Here are 10 films that contain oxygen. For each one the table gives the density of states near the Fermi level and work function. These are calculated values, from PBEsol runs in GPAW.

```
crystal,crystal structure,film,DOS within 0.2 eV of the Fermi level (states/eV per atom),work function (eV)
Zn3TeO2(10-10),–,"8 Å, Te at the surface",0.2,3.558
Sr2CuO3(010),Immm,5.9 Å,0.3,3.431
TiNbO4(100),Cmmm,6.6 Å,0.5,4.706
NbWO4(010),Cmmm,10.5 Å,0.5,4.662
W2SeO3(100),–,"10 Å, Se at the surface",0.5,4.080
AgO(101),P4_2/mmc,8.3 Å,0.6,5.518
RuO2(100),rutile,11.2 Å,0.6,5.691
Ag3O4(010),–,"9 Å, O at the surface",0.6,6.121
CuO(101),P4_2/mmc,5.1 Å,0.7,5.605
NaO2(010),Pnnm,5.6 Å,1.2,4.831
```

Of all the crystals here, Ag3O4(010) has the largest work function: 6.121 eV. At the other end sits Sr2CuO3(010), with 3.431 eV. Compare the work function with the density of states near the Fermi level. In most cases the crystal whose work function is larger also has the higher density of states near the Fermi level. Compare RuO2(100) and NaO2(010). RuO2(100) has the larger work function, 5.691 eV against 4.831 eV. But its density of states near the Fermi level, 0.6 states/eV per atom, is lower than the 1.2 states/eV per atom of NaO2(010). Ag3O4(010) and CuO(101) also break the pattern. Ag3O4(010) has the larger work function, at 6.121 eV against 5.605 eV. Yet its density of states near the Fermi level is lower: 0.6 states/eV per atom against 0.7 states/eV per atom.